The table lists mean nearest-neighbour distance, maximum zone-centre phonon frequency without LO shift and minimum optical phonon frequency for 13 crystals of space group Pm-3m that contain nitrogen, calculated at the r2SCAN level with VASP.

| crystal | mean nearest-neighbour distance (Å) | max. phonon at Γ, no LO shift (cm⁻¹) | min. optical phonon at Γ (cm⁻¹) |
|---|---|---|---|
| Mn3RhN | 2.0173 | 583.14 | -169.23 |
| Ti3AlN | 2.2286 | 643.22 | 145.23 |
| Ga4N | 2.3253 | 248.03 | -140.82 |
| Lu3InN | 2.5280 | 440.82 | 111.67 |
| Ca3PN | 2.5506 | 395.21 | 104.85 |
| Ca3AsN | 2.5730 | 374.89 | 95.61 |
| Y3InN | 2.6039 | 407.50 | 114.54 |
| Ca3SbN | 2.6311 | 325.78 | 112.76 |
| Ca3BiN | 2.6502 | 309.97 | 101.27 |
| Pb3SbN | 2.7507 | 74.27 | -248.31 |
| La3InN | 2.7807 | 292.45 | 82.04 |
| Sr3BiN | 2.8317 | 240.24 | 71.66 |
| Ba3BiN | 3.0013 | 109.25 | -154.19 |

The mean nearest-neighbour distances span 2.0173 Å (Mn3RhN) to 3.0013 Å (Ba3BiN). Where the maximum zone-centre phonon frequency without LO shift is higher, the mean nearest-neighbour distance is mostly smaller. The tendency does not hold for Y3InN and Ga4N. With a higher maximum zone-centre phonon frequency without LO shift (407.50 cm⁻¹ against 248.03 cm⁻¹), Y3InN still has a larger mean nearest-neighbour distance (2.6039 Å against 2.3253 Å). Going down the group in Ca3PN 2.5506 Å, Ca3AsN 2.5730 Å, Ca3SbN 2.6311 Å, Ca3BiN 2.6502 Å, the mean nearest-neighbour distance grows at every step.

Phonon frequencies below zero in this table are imaginary frequencies. Their presence means the structure is not stable in this form.